We calculated shear modulus, elastic constant C11 and mean nearest-neighbour distance for 13 crystals that contain arsenic with SevenNet-l3i5, running SevenNet. The values follow.

<table>
<tr><th>crystal</th><th>structure</th><th>shear modulus (GPa)</th><th>C11 (GPa)</th><th>mean nearest-neighbour distance (Å)</th></tr>
<tr><td>V6AlAs</td><td>Pm-3</td><td>46</td><td>222.00</td><td>2.46</td></tr>
<tr><td>AlB2As3</td><td>P3m1</td><td>39</td><td>113.27</td><td>2.15</td></tr>
<tr><td>Al8SbAs3P4</td><td>R3m</td><td>33</td><td>119.88</td><td>2.42</td></tr>
<tr><td>Al5SbAs3P</td><td>R3m</td><td>30</td><td>105.78</td><td>2.48</td></tr>
<tr><td>In3AsP2</td><td>P3m1</td><td>29</td><td>96.52</td><td>2.59</td></tr>
<tr><td>GaBSbAs</td><td>R3m</td><td>29</td><td>107.08</td><td>2.24</td></tr>
<tr><td>GaInAsN</td><td>R3m</td><td>27</td><td>114.96</td><td>2.16</td></tr>
<tr><td>Cu5As</td><td>R32</td><td>24</td><td>160.11</td><td>2.59</td></tr>
<tr><td>GaIn4As5</td><td>R3m</td><td>22</td><td>81.04</td><td>2.62</td></tr>
<tr><td>KNa2AsO4</td><td>I-42m</td><td>19</td><td>90.36</td><td>2.02</td></tr>
<tr><td>Ga2In3Sb3As2</td><td>R3m</td><td>15</td><td>60.55</td><td>2.70</td></tr>
<tr><td>Ga2InAs2N</td><td>P3m1</td><td>12</td><td>68.23</td><td>2.26</td></tr>
<tr><td>CoHgAsBr</td><td>P3m1</td><td>7</td><td>38.52</td><td>2.38</td></tr>
</table>

In these data, elastic constant C11 does not follow mean nearest-neighbour distance in any clear way. Ga2In3Sb3As2 has the largest mean nearest-neighbour distance in the table, 2.70 Å. The smallest belongs to KNa2AsO4, with 2.02 Å.